# Table of ionisation energy and minimum direct gap for films that contain silicon

The table lists the ionisation energy and minimum direct gap of 13 films that contain silicon. All values were calculated with LAK in VASP. The atomic positions and cells had already been relaxed with PBEsol.

```
crystal	crystal structure	film	ionisation energy (eV)	minimum direct gap (eV)
SiGe3(11-20)	P3m1	11.9 Å, H-capped	4.6	1.710
SiGe(110)	zinc blende	21.5 Å, H-capped	4.7	1.395
SiSn(110)	zinc blende	8.5 Å, H-capped	4.8	1.745
Si4SbN3O2(110)	–	9 Å, Sb at the surface	5.0	2.029
Si3Sn(11-20)	P3m1	6.0 Å, H-capped	5.3	2.830
SiC(110)	zinc blende	20.0 Å, H-capped	5.4	2.410
Si3N4(0001)	P6_3/m	4.4 Å	6.0	1.859
Si4PN3O2(110)	–	9 Å, P at the surface	6.1	2.472
TiSiO4(110)	Imm2	9.7 Å	6.4	1.000
Si2SeO3(0001)	–	7 Å, Se at the surface	6.8	2.923
Si2N2O(110)	–	9 Å, N at the surface	7.0	4.497
Si3GeO8(010)	Immm	9.0 Å	8.2	3.945
SiO2(0001)	–	7 Å, O at the surface	8.9	4.261
```

Si2N2O(110) has the largest minimum direct gap in the table, 4.497 eV. The smallest minimum direct gap belongs to TiSiO4(110), with 1.000 eV. There is a trend. A higher ionisation energy tends to go with a larger minimum direct gap. Compare TiSiO4(110) and Si4SbN3O2(110). The ionisation energy is higher for TiSiO4(110), 6.4 eV against 5.0 eV. Still, the minimum direct gap of TiSiO4(110) is smaller, 1.000 eV against 2.029 eV.